Computed mean nearest-neighbour distance, minimum direct gap and density for crystals of space group I4mm

For 10 crystals of space group I4mm, the mean nearest-neighbour distance, minimum direct gap and density were calculated with WC using SIESTA, and the results are collected below.

<table>
<tr><th>crystal</th><th>mean nearest-neighbour distance (Å)</th><th>minimum direct gap (eV)</th><th>density (g/cm³)</th></tr>
<tr><td>WSnO5</td><td>1.861</td><td>1.8</td><td>4.8</td></tr>
<tr><td>HfWO5</td><td>1.865</td><td>1.4</td><td>5.5</td></tr>
<tr><td>ZrWO5</td><td>1.870</td><td>1.3</td><td>4.3</td></tr>
<tr><td>TaSbO5</td><td>1.902</td><td>1.6</td><td>4.8</td></tr>
<tr><td>TaNbO5</td><td>1.907</td><td>1.2</td><td>4.5</td></tr>
<tr><td>ZrTiGe2O6</td><td>1.960</td><td>2.5</td><td>4.8</td></tr>
<tr><td>Li6PbO5</td><td>1.967</td><td>1.5</td><td>4.4</td></tr>
<tr><td>ZrTiPb2O6</td><td>2.075</td><td>2.5</td><td>8.1</td></tr>
<tr><td>SrLaGaO4</td><td>2.112</td><td>3.5</td><td>6.4</td></tr>
<tr><td>Na6PbO5</td><td>2.256</td><td>1.1</td><td>4.2</td></tr>
</table>

Of all entries, Na6PbO5 has the largest mean nearest-neighbour distance, at 2.256 Å, and WSnO5 the smallest mean nearest-neighbour distance, at 1.861 Å. Compared across the table, minimum direct gap and mean nearest-neighbour distance follow no evident pattern.